Calculated lattice parameter c, volume per atom and Fermi velocity for 10 crystals of space group R3m that contain nitrogen follow. Method: PBEsol, program: SIESTA. Calculations like these say nothing about synthesis. Some of the crystals listed exist only on paper.

| crystal | c (Å) | volume per atom (Å³) | mean Fermi velocity (×10⁵ m/s) |
|---|---|---|---|
| TiVCN | 14.53 | 9.15 | 4.429 |
| VWCN | 14.72 | 9.66 | 4.568 |
| TiTaCN | 15.09 | 10.26 | 6.844 |
| ZrVCN | 15.08 | 10.47 | 4.103 |
| TaWCN | 15.23 | 10.70 | 6.666 |
| BSbN2 | 17.69 | 10.79 | 5.090 |
| HfTiCN | 15.28 | 10.81 | 6.760 |
| HfNbCN | 15.62 | 11.34 | 6.844 |
| ZrNbCN | 15.70 | 11.54 | 6.755 |
| ZrHfCN | 15.92 | 12.11 | 8.602 |

The highest Fermi velocity in the table belongs to ZrHfCN (8.602 ×10⁵ m/s), the lowest to ZrVCN (4.103 ×10⁵ m/s). As a rule, the volume per atom is larger in crystals whose Fermi velocity is higher.

The tendency does not hold for TiTaCN and BSbN2. Despite a higher Fermi velocity (6.844 ×10⁵ m/s against 5.090 ×10⁵ m/s), TiTaCN has a smaller volume per atom, 10.26 Å³ against 10.79 Å³. The 3 crystals that contain vanadium have a mean Fermi velocity of 4.367 ×10⁵ m/s. The others average 6.794 ×10⁵ m/s.